**A table of point defects in crystals that contain gallium and their change in volume per atom and distance to the site's neighbours**

Here are 11 point defects in crystals that contain gallium with their change in volume per atom and distance to the site's neighbours. None of these numbers were measured. They come from PBEsol calculations run in VASP 6.6.1.

| crystal | crystal structure | defect | change in volume (%) | mean distance to neighbours (Å) |
|---|---|---|---|---|
| Al6GaN7 | R3m | 5.56% Hg | 2.26 | 2.212 |
| Ga2O3 | C2/m | 16.7% N | 2.19 | 1.925 |
| GaSb | wurtzite | 25% Ge | 1.98 | 2.666 |
| Ga5As4P | R3m | Sn-doped, cell of 40 atoms | 1.82 | 2.568 |
| Ga5Pd | I4/mcm | Au-doped, cell of 24 atoms | 1.70 | 2.712 |
| AlGaIn2O6 | Cm | Si-doped, cell of 30 atoms | 0.45 | 1.652 |
| AlGa2Sb3 | Cm | 16.7% Si | 0.42 | 2.627 |
| Ga4As3P | Pm | 16.7% Ge | 0.04 | 2.421 |
| Ga4Sb3P | P-43m | 8.33% Sn | -0.05 | 2.596 |
| AlGa3In2N6 | Cm | Si-doped, cell of 24 atoms | -3.35 | 1.777 |
| AlGaInSb3 | Imm2 | 16.7% Ge | -3.63 | 2.551 |

Au-doped Ga5Pd has the largest distance to the site's neighbours in the table, at 2.712 Å. Si-doped AlGaIn2O6 has the smallest, at 1.652 Å. The distance to the site's neighbours and the change in volume per atom vary here without a clear connection. The 3 crystals that contain indium have a mean distance to the site's neighbours of 1.993 Å. The others average 2.466 Å. Compare Sn-doped Ga5As4P and AlGaInSb3 with 16.7% Ge. Their distance to the site's neighbours barely differs: 2.568 Å against 2.551 Å. Their change in volume per atom does: 1.82 % against -3.63 %.